Listed are 7 crystals that contain tin and their densities of states near the Fermi level. The calculations used PBE+D3(BJ) and were carried out in Quantum ESPRESSO 7.5. Relaxation of the structures was done earlier, using PBE. The mean atomic mass is taken from the formula of each crystal. It is not a result of the calculations.

```
crystal       structure  mean atomic mass (u)  DOS within 0.2 eV of the Fermi level (states/eV per atom)
Au5Sn               R32                   184                                                      0.280
CuAg2Sn            Pmm2                    99                                                      0.277
Si4SnPbC4          Imm2                    49                                                      0.170
Ge3SnPb2          I-4m2                   125                                                      0.159
Si4GeSnC4          Imm2                    35                                                      0.094
SnGeSiC              Cm                    58                                                      0.081
LuAuSn     half-Heusler                   164                                                      0.076
```

Among these crystals, Au5Sn has the highest density of states near the Fermi level (0.280 states/eV per atom) and LuAuSn the lowest density of states near the Fermi level (0.076 states/eV per atom). Knowing the density of states near the Fermi level of a crystal here says little about its mean atomic mass.